The unnamed code was used to calculate band gaps at the r2SCAN+rVV10 level for 13 crystals that contain cadmium, and the table reports the values obtained. The crystal structures were relaxed beforehand with PBEsol. The column for mean atomic mass is derived from the composition alone. It cannot be concluded from these calculations that all of these crystals can be made. Some exist only on paper.

```
crystal        structure  mean atomic mass (u)  band gap (eV)
MnCdC2O6             R-3                    29           2.52
CdNi3N             Pm-3m                    60           0.00
MnCd2S3            I-4m2                    63           1.65
MgCdSeS             Pmm2                    62           2.18
CdHg4Te4Se           R3m                   150           0.00
Cd3SeS2            P-3m1                    80           0.25
La2CdPd2          P4/mbm                   121           0.00
Zn5Cd5Te8S2           Cm                    99           0.71
ZnCd2HgS4             Cm                    77           0.84
Cd3Ni3Te4             Pm                   102           0.00
CdPbS2                Cm                    96           1.50
Mg4Cd4Te3SeS4       Imm2                    71           1.44
MgCdTeS             Pmm2                    74           1.59
```

Crystals with a higher mean atomic mass mostly have a smaller band gap. CdPbS2 and CdNi3N deviate from this tendency. CdPbS2 has the higher mean atomic mass of the two (96 u against 60 u), yet its band gap is larger than that of CdNi3N (1.50 eV against 0.00 eV).